The entries in the table are the volume per atom, bulk modulus and minimum optical phonon frequency of 11 crystals of two elements, computed with SevenNet-0 in SevenNet.

\begin{tabular}{lrrr}
\hline
crystal & volume per atom (Å³) & bulk modulus (GPa) & min. optical phonon at Γ (cm⁻¹) \\
\hline
Co5Cu3 (Fmm2) & 11.37 & 149.8 & 103 \\
Ni4Pd (C2/m) & 11.79 & 215.7 & 101 \\
Ni3Pd (Pmmm) & 12.05 & 202.9 & 100 \\
FePt (P4/mmm) & 14.05 & 182.4 & 98 \\
Y2S3 (P-3m1) & 23.50 & 66.6 & 87 \\
In2Cd (antifluorite) & 28.43 & 39.0 & 72 \\
Cu5Ir (C2/m) & 12.38 & 164.6 & 72 \\
LiGa2 (P6/mmm) & 16.90 & 41.0 & 69 \\
Co3Cu (P-6m2) & 11.07 & 171.6 & 45 \\
Si5Sn3 (R3m) & 25.53 & 58.8 & 40 \\
KSn2 (cubic Laves) & 32.66 & 30.8 & -55 \\
\hline
\end{tabular}

The highest minimum optical phonon frequency in the table belongs to Co5Cu3 (103 cm⁻¹), the lowest to KSn2 (-55 cm⁻¹). If the crystals are compared in pairs, the one with the higher minimum optical phonon frequency mostly has the higher bulk modulus too. Co5Cu3 and FePt go against this trend. Co5Cu3 has the higher minimum optical phonon frequency of the two (103 cm⁻¹ against 98 cm⁻¹), yet its bulk modulus, 149.8 GPa, is lower than that of FePt, 182.4 GPa. A negative entry in this table should not be read as a frequency below zero. By convention it marks an imaginary frequency, and an imaginary frequency tells us that the structure is not stable in this form.